### Fermi velocity and density of states near the Fermi level of crystals that contain gold: calculated values

Scope: 12 crystals that contain gold. Quantities: Fermi velocity and density of states near the Fermi level. Method: r2SCAN+rVV10, run in VASP 6.6.1. Structures: relaxed in advance with PBEsol, not with the method used for these values. Mean atomic mass is derived from the formula, not from the calculations.

```
crystal	mean Fermi velocity (×10⁵ m/s)	mean atomic mass (u)	DOS within 0.2 eV of the Fermi level (states/eV per atom)
TlAuO2 (R-3m)	3.38	108.34	0.29
YbInAu2 (Heusler)	10.34	170.45	0.36
ZnAu (R-3m)	11.47	131.18	0.29
AlAgAu (R3m)	11.08	110.61	0.24
FeNi2Au (R-3m)	3.91	92.55	0.86
In3Au (I4/mmm)	12.98	135.36	0.44
TiAu (P4/nmm)	4.51	122.42	0.49
Ni2Au (Immm)	2.83	104.79	1.20
LaCdCuAu (F-43m)	4.73	127.96	0.85
AuAsPI (Pmm2)	7.77	107.44	0.42
Zn2AgAu (Heusler)	14.97	108.90	0.22
VZn2Au (P4/mmm)	4.27	94.67	0.53
```

The Fermi velocity and the density of states near the Fermi level tend to move in opposite directions. Where the Fermi velocity is higher, the density of states near the Fermi level is mostly lower. LaCdCuAu departs from the tendency relative to TlAuO2: a higher Fermi velocity (4.73 ×10⁵ m/s against 3.38 ×10⁵ m/s) with a higher density of states near the Fermi level (0.85 states/eV per atom against 0.29 states/eV per atom).

Another deviation occurs between In3Au and YbInAu2. The Fermi velocity is higher for In3Au (12.98 ×10⁵ m/s) than for YbInAu2 (10.34 ×10⁵ m/s), whereas the density of states near the Fermi level is higher for In3Au (0.44 states/eV per atom) than for YbInAu2 (0.36 states/eV per atom). Ni2Au has the highest density of states near the Fermi level in the table, 1.20 states/eV per atom, and Zn2AgAu the lowest, 0.22 states/eV per atom.